Calculated values of lattice parameter a, formation energy and linear thermal expansion coefficient at 300 K for 9 crystals of space group Pm-3m that contain arsenic are given below. All runs used PBEsol in VASP 6.6.1.

| crystal | a (Å) | formation energy (eV/atom) | linear thermal expansion at 300 K (×10⁻⁶/K) |
|---|---|---|---|
| LaSc3As4 | 5.63 | −1.3055 | 11.64 |
| La4Sb3As | 6.37 | −1.2938 | 10.72 |
| La4SbAs3 | 6.20 | −1.4327 | 10.31 |
| Sc4As3P | 5.38 | −1.4355 | 10.25 |
| Sc4AsP3 | 5.30 | −1.5023 | 9.67 |
| Y4As3P | 5.71 | −1.6035 | 9.67 |
| La4As3P | 6.08 | −1.5404 | 9.62 |
| La4AsP3 | 6.01 | −1.5506 | 9.24 |
| Y4AsP3 | 5.64 | −1.6496 | 9.20 |

The highest formation energy in the table was found for La4Sb3As, at −1.2938 eV/atom. The lowest formation energy was that of Y4AsP3, at −1.6496 eV/atom. In most cases, a crystal with a higher formation energy also showed a larger linear thermal expansion coefficient at 300 K. One case ran the other way: La4As3P, with the higher formation energy (−1.5404 eV/atom against −1.6035 eV/atom for Y4As3P), had a linear thermal expansion coefficient at 300 K of 9.62 ×10⁻⁶/K, smaller than the 9.67 ×10⁻⁶/K of Y4As3P. The series Sc4As3P −1.4355 eV/atom, Y4As3P −1.6035 eV/atom, La4As3P −1.5404 eV/atom showed no steady rise or fall of the formation energy down the group.